Below are the electron affinity, ionisation energy and band gap of 9 films that contain aluminium. The calculations used MS2 as implemented in VASP. Before the calculations, each structure was relaxed using r2SCAN.

| crystal | crystal structure | film | electron affinity (eV) | ionisation energy (eV) | band gap (eV) |
|---|---|---|---|---|---|
| Al2O3(100) | C2/m | 11.6 Å | 2.175 | 7.043 | 4.869 |
| AlN(10-10) | P6_3/mmc | 11.4 Å | 2.574 | 4.722 | 2.148 |
| AlBPN(11-20) | P3m1 | 6.3 Å | 3.165 | 5.452 | 2.287 |
| AlIn2SbAs2(010) | Imm2 | 8.6 Å | 3.958 | 4.782 | 0.824 |
| Al3Ga2Sb5(11-20) | R3m | 8.7 Å | 4.067 | 4.953 | 0.886 |
| AlInAs2(11-20) | P3m1 | 6.2 Å | 4.349 | 5.469 | 1.120 |
| Al4Sb2AsP(010) | Cm | 10.4 Å | 4.431 | 5.214 | 0.783 |
| Al4AsP3(010) | Cm | 9.8 Å | 4.548 | 5.881 | 1.333 |
| KAlMo2O8(10-10) | P-3m1 | 9.7 Å | 5.935 | 6.601 | 0.666 |

The electron affinity is largest for KAlMo2O8(10-10), at 5.935 eV, and smallest for Al2O3(100), at 2.175 eV. There is a tendency for the band gap to be smaller when the electron affinity is larger. Al4AsP3(010) and AlIn2SbAs2(010) run counter to this tendency. The electron affinity of Al4AsP3(010) (4.548 eV) exceeds that of AlIn2SbAs2(010) (3.958 eV), whereas the band gap of Al4AsP3(010) (1.333 eV) is larger than that of AlIn2SbAs2(010) (0.824 eV).